### Table of mean nearest-neighbour distance and band gap for crystals that contain lithium

We calculated the mean nearest-neighbour distance and band gap of 8 crystals that contain lithium with PBE+U in VASP. The table collects the results. The mean atomic mass follows from the formula and is not a calculated result.

```
crystal      structure  mean nearest-neighbour distance (Å)  mean atomic mass (u)  band gap (eV)
CsLiCrO4         F-43m                                1.946                 36.55           2.99
LiCuCl2           P3m1                                2.364                 35.35           2.56
Li6ZnS4         P6_3mc                                2.365                 21.39           3.22
CsLiMoO4         F-43m                                2.053                 42.83           4.59
K2LiSb            Cmcm                                3.146                 51.72           0.80
CsLiWO4          F-43m                                2.064                 55.38           4.46
NaLi2Cu3Cl6       P31m                                2.383                 36.68           2.42
Na2LiCu3Cl6       P31m                                2.403                 38.02           2.30
```

In the table, the largest mean nearest-neighbour distance belongs to K2LiSb (3.146 Å) and the smallest mean nearest-neighbour distance to CsLiCrO4 (1.946 Å). In general, the band gap is smaller for crystals whose mean nearest-neighbour distance is larger. Compared with CsLiCrO4, CsLiWO4 has the larger mean nearest-neighbour distance (2.064 Å against 1.946 Å), yet its band gap is larger, at 4.46 eV against 2.99 eV. The mean nearest-neighbour distance grows at each step along CsLiCrO4 1.946 Å, CsLiMoO4 2.053 Å, CsLiWO4 2.064 Å, in which one element moves down its group.